**A table of calculated minimum direct gap, electron affinity and ionisation energy for films that contain sodium**

Calculations with r2SCAN in VASP 6.6.1 gave the minimum direct gap, electron affinity and ionisation energy for 16 films that contain sodium, which are tabulated below. Prior to these calculations, the structures were relaxed with PBE.

```
crystal             crystal structure                     film  minimum direct gap (eV)  electron affinity (eV)  ionisation energy (eV)
Cs3Na6B3Se2O7(100)                  –   9 Å, Se at the surface                    2.380                    1.35                     3.5
KNaSe(100)                       Pnma                    8.1 Å                    2.138                    1.43                     3.6
NaCl(110)                   rock salt                   18.1 Å                    5.144                    1.44                     6.6
NaLi2Bi(0001)                       –   8 Å, Na at the surface                    0.379                    1.51                     1.9
Na2S(010)                        Pnma                   10.8 Å                    2.377                    1.91                     4.3
CsNa2BO3(100)                       –    9 Å, O at the surface                    2.358                    1.93                     4.2
NaLaSeO(11-20)                    R3m                   12.0 Å                    2.223                    2.03                     4.3
Na2Se(110)                          –  10 Å, Na at the surface                    2.621                    2.24                     4.8
Na2Te(110)                          –   8 Å, Na at the surface                    2.548                    2.37                     4.8
NaLiSe(110)                         –  10 Å, Li at the surface                    2.897                    2.71                     5.5
NaAlGe(100)                    P4/nmm                    4.2 Å                    0.288                    2.88                     3.2
Na6PbO5(100)                     I4mm                   11.7 Å                    0.299                    3.46                     3.7
NaBiS2(010)                      Fdd2                    8.8 Å                    1.470                    3.73                     5.2
NaSbO3(10-11)                     R-3                    4.5 Å                    2.873                    3.88                     6.7
RbNaTiF6(110)                   F-43m                   12.0 Å                    4.827                    3.98                     8.8
NaNO2(010)                       Imm2                   13.7 Å                    2.345                    4.29                     6.6
```

In general, a higher ionisation energy went together with a larger minimum direct gap, although not in every case. The comparison of NaBiS2(010) with Cs3Na6B3Se2O7(100) ran counter to this: an ionisation energy of 5.2 eV against 3.5 eV came with a minimum direct gap of 1.470 eV against 2.380 eV, so the minimum direct gap of NaBiS2(010) was smaller. A second deviation was observed for NaNO2(010), whose ionisation energy of 6.6 eV exceeded the 4.8 eV of Na2Se(110), and whose minimum direct gap of 2.345 eV was nonetheless smaller than that of Na2Se(110) (2.621 eV). Despite a similar ionisation energy, 6.6 eV for NaCl(110) and 6.7 eV for NaSbO3(10-11), their minimum direct gap differed markedly, at 5.144 eV and 2.873 eV. The extremes of the minimum direct gap were 5.144 eV for NaCl(110) and 0.288 eV for NaAlGe(100).